# Density, density of states near the Fermi level, volume per atom and formation energy computed for a set of crystals that contain germanium

The table lists the density, density of states near the Fermi level, volume per atom and formation energy of 6 crystals that contain germanium, calculated with PBEsol in VASP.

```
crystal           density (g/cm³)  DOS within 0.2 eV of the Fermi level (states/eV per atom)  volume per atom (Å³)  formation energy (eV/atom)
Zr2TaGe2C (P3m1)            7.636                                                      0.738                18.870                       0.127
ScGaGeO (R-3m)              5.207                                                      0.140                16.208                      -1.303
IrGe (Pnma)                14.228                                                      0.578                15.455                      -0.336
TaVSi2Ge2 (C2)              8.354                                                      0.480                14.355                      -0.349
Si5Ge2C3 (I-4m2)            3.880                                                      0.220                13.768                       0.206
Co3PdSi3Ge (Pm)             7.317                                                      0.356                12.484                      -0.541
```

As a tendency, the density increases with the density of states near the Fermi level. Compared with IrGe, Zr2TaGe2C goes against the tendency. Its density of states near the Fermi level is higher (0.738 states/eV per atom against 0.578 states/eV per atom), but its density is lower (7.636 g/cm³ against 14.228 g/cm³). Calculations of this kind do not show whether all of these crystals can be made. Some of them exist only on paper.